Here are the mean nearest-neighbour distance and effective hole mass I calculated for 7 crystals that contain zinc, using PBEsol as implemented in the unnamed plane-wave code.

```
crystal       structure  mean nearest-neighbour distance (Å)  hole mass (mₑ)
ZnCd3HgTe5           Cm                                 2.74           0.092
Zn2Cd3HgTe6          P1                                 2.69           0.113
Mg4Zn3CdTe8         R3m                                 2.69           0.247
ZnBe2CdTeSe3         Cm                                 2.33           0.285
Mg2ZnCdO4          Pmm2                                 2.13           1.272
Mg3Zn2O5         I4/mmm                                 2.10           0.841
MgZn6CdO8            Cm                                 1.98           0.458
```

The mean nearest-neighbour distance ranges from 1.98 Å for MgZn6CdO8 up to 2.74 Å for ZnCd3HgTe5. The mean nearest-neighbour distance and the effective hole mass broadly run against each other here, so that a larger mean nearest-neighbour distance usually comes with a smaller effective hole mass. An example that does not follow the pattern is Mg2ZnCdO4, whose mean nearest-neighbour distance of 2.13 Å exceeds the 1.98 Å of MgZn6CdO8, while the effective hole mass of Mg2ZnCdO4 (1.272 mₑ) is larger than that of MgZn6CdO8 (0.458 mₑ).